In what follows, 12 crystals that contain platinum are compared by their Fermi velocity, mean nearest-neighbour distance and formation energy, all calculated with r2SCAN in VASP.

| crystal | structure | mean Fermi velocity (×10⁵ m/s) | mean nearest-neighbour distance (Å) | formation energy (eV/atom) |
|---|---|---|---|---|
| TiAlPt2 | P4/mmm | 3.67 | 2.664 | -1.04 |
| PtRh | R-3m | 4.36 | 2.735 | -0.01 |
| PtAs | NiAs type | 6.64 | 2.623 | -0.27 |
| PtSi | NiAs type | 9.79 | 2.521 | -0.59 |
| PtSi | CsCl type | 10.71 | 2.647 | -0.13 |
| PtGeTeS | R3m | 8.51 | 2.646 | -0.04 |
| LiSc2Pt | Heusler | 2.30 | 2.852 | -0.81 |
| NiPtW2 | Pmm2 | 3.95 | 2.687 | -0.05 |
| ScTaZnPt | P4mm | 4.05 | 2.787 | -0.48 |
| PtRu | WC type | 3.65 | 2.716 | 0.14 |
| PtSb | rock salt | 12.11 | 2.751 | -0.32 |
| AgPtBi2 | P-3m1 | 7.85 | 2.854 | -0.14 |

Across these crystals, the formation energy does not follow the Fermi velocity in any evident way. TiAlPt2 and PtRu have nearly the same Fermi velocity (3.67 ×10⁵ m/s and 3.65 ×10⁵ m/s) but clearly different formation energies (-1.04 eV/atom and 0.14 eV/atom).